**Calculated densities of states near the Fermi level for crystals that contain tantalum**

The values in this table were calculated, not taken from elsewhere: densities of states near the Fermi level for 19 crystals that contain tantalum, from revPBE runs in SIESTA 5.4.2. The geometries came from an earlier relaxation with PBEsol. Unlike the other columns, the mean atomic mass came from the formula alone.

```
crystal,structure,mean atomic mass (u),DOS within 0.2 eV of the Fermi level (states/eV per atom)
Ta2Be,I4/mcm,123.64,0.676
Ta2AsP,P-6m2,116.95,0.155
HfTaSi2,Pmmn,103.90,0.410
TaWC2,Pmm2,97.20,0.608
HfTa2C3,P-3m1,96.07,0.267
TaWMoP3,P3m1,92.28,0.449
Ta2NbWC4,R3m,85.84,0.344
TaNbP2,P-6m2,83.95,0.171
ZrTa2C3,P-3m1,81.53,0.280
Ba2TaBiO6,P4/mmm,76.06,0.092
Ta2VN3,Immm,75.81,0.503
TaNbCN,P4/mmm,74.97,0.402
TaNb2WC4,Pmm2,74.83,0.628
TaV2WC4,C2/m,64.34,0.438
ScTaB2,Pmn2_1,61.88,0.502
YTaBe2Si2,P-3m1,57.34,0.186
TaV2MoC4,C2/m,53.35,0.455
TaV2CrC4,C2/m,47.86,0.415
TiTaV2C4,C2/m,47.34,0.435
```

In this table the mean atomic mass and the density of states near the Fermi level showed no clear relation. Ba2TaBiO6 and TaNbCN had nearly the same mean atomic mass (76.06 u and 74.97 u) but clearly different density of states near the Fermi level: 0.092 states/eV per atom against 0.402 states/eV per atom. With only one element replaced by the next one down its group, the density of states near the Fermi level showed no steady trend (TaV2CrC4 0.415 states/eV per atom, TaV2MoC4 0.455 states/eV per atom, TaV2WC4 0.438 states/eV per atom). Ta2Be had the highest density of states near the Fermi level in the table (0.676 states/eV per atom), and Ba2TaBiO6 had the lowest density of states near the Fermi level (0.092 states/eV per atom).